## Crystals with the zinc-blende structure and their maximum zone-centre phonon frequency without LO shift and volume per atom

The table below lists the maximum zone-centre phonon frequency without LO shift and volume per atom of 6 crystals with the zinc-blende structure, as calculated with revPBE in SIESTA.

```json
[
  {"crystal": "InAs", "max. phonon at Γ, no LO shift (cm⁻¹)": 203, "volume per atom (Å³)": 30.82},
  {"crystal": "InP", "max. phonon at Γ, no LO shift (cm⁻¹)": 284, "volume per atom (Å³)": 27.30},
  {"crystal": "TaGe", "max. phonon at Γ, no LO shift (cm⁻¹)": 241, "volume per atom (Å³)": 25.46},
  {"crystal": "GaAs", "max. phonon at Γ, no LO shift (cm⁻¹)": 248, "volume per atom (Å³)": 24.95},
  {"crystal": "AlP", "max. phonon at Γ, no LO shift (cm⁻¹)": 432, "volume per atom (Å³)": 21.20},
  {"crystal": "BP", "max. phonon at Γ, no LO shift (cm⁻¹)": 814, "volume per atom (Å³)": 12.07}
]
```

On the whole, the crystals with the larger volume per atom are those with the lower maximum zone-centre phonon frequency without LO shift. An exception is InP. Its volume per atom of 27.30 Å³ exceeds the 25.46 Å³ of TaGe, but its maximum zone-centre phonon frequency without LO shift, 284 cm⁻¹, is higher than that of TaGe, 241 cm⁻¹. The maximum zone-centre phonon frequency without LO shift ranges from 203 cm⁻¹ for InAs to 814 cm⁻¹ for BP.